The formation energy and volume per atom listed here for 18 crystals that contain hafnium are calculated values. We obtained them with PBEsol in VASP 6.6.1. Keep in mind that the mean atomic mass is fixed by the formula alone and is not a calculated result.

```
crystal      structure  formation energy (eV/atom)  mean atomic mass (u)  volume per atom (Å³)
HfTa6NbC4           Cm                       -0.64                117.09                13.875
HfTaAl4C5          R3m                       -0.36                 47.95                11.397
Zr3Hf3O2          P312                       -1.48                105.14                17.036
HfTi2MoN4         Pmm2                       -1.54                 53.28                 9.925
HfSi3O8           P2/m                       -2.90                 32.56                 8.940
Zr3Hf3AlGe         R-3                       -0.28                113.59                19.915
Zr2HfTiO8         C2/m                       -3.42                 44.73                12.027
Hf2NiCu           Amm2                       -0.31                119.80                16.055
Hf6NbVN8          P2/m                       -1.77                 82.93                10.893
HfGe3Sn2S9        Cmmm                       -0.15                 61.49                24.802
Zr3HfC2N2         Cmmm                       -1.51                 63.02                12.148
Hf2TaC2N          P3m1                       -1.19                 95.99                11.550
ScHf5FeSb2        Amm2                       -0.48                137.42                20.128
Zr2HfN3         I4/mmm                       -1.98                 67.16                11.651
MgHfCu2Se4       P-3m1                       -0.54                 80.72                23.033
ZrHf4Ta5Si6         P3                       -0.66                117.40                16.902
HfTiTaN3          Imm2                       -1.69                 74.89                10.432
Zr4HfCN4           R3m                       -1.78                 61.14                11.916
```

- The volume per atom ranges from 8.940 Å³ for HfSi3O8 to 24.802 Å³ for HfGe3Sn2S9.
- As a rule, the formation energy is higher where the volume per atom is larger. This is a tendency, not a strict law.
- Zr3Hf3O2 and HfTaAl4C5 go against this tendency. Zr3Hf3O2 has the larger volume per atom of the two (17.036 Å³ against 11.397 Å³), yet its formation energy (-1.48 eV/atom) is lower than that of HfTaAl4C5 (-0.36 eV/atom).